The table lists effective electron mass and minimum direct gap for 8 crystals that contain scandium. We compute all values with vdW-DF in SIESTA 5.4.2. We take structures that were relaxed beforehand with r2SCAN, not with the method of these calculations.

| crystal | structure | electron mass (mₑ) | minimum direct gap (eV) |
|---|---|---|---|
| Sc3GaO6 | R3 | 1.905 | 4.4 |
| LaScAl2O6 | Imm2 | 1.753 | 3.7 |
| ScCu3Se3 | R-3 | 1.103 | 0.9 |
| ScInO3 | R3c | 0.416 | 3.0 |
| ScInO3 | R32 | 0.374 | 3.3 |
| Sc3AlInN5 | Imm2 | 0.359 | 1.1 |
| ScInN2 | P4/nmm | 0.335 | 0.7 |
| Sc5GaN6 | C2/m | 0.259 | 0.6 |

The table shows the minimum direct gap mostly following the effective electron mass: larger effective electron mass, larger minimum direct gap. Not every pair follows the pattern. For ScCu3Se3 and ScInO3 (R32), the effective electron masses are 1.103 mₑ and 0.374 mₑ, so ScCu3Se3 has the larger effective electron mass, yet the minimum direct gaps are 0.9 eV and 3.3 eV, and the minimum direct gap of ScCu3Se3 is the smaller one. The effective electron mass is largest for Sc3GaO6 (1.905 mₑ) and smallest for Sc5GaN6 (0.259 mₑ).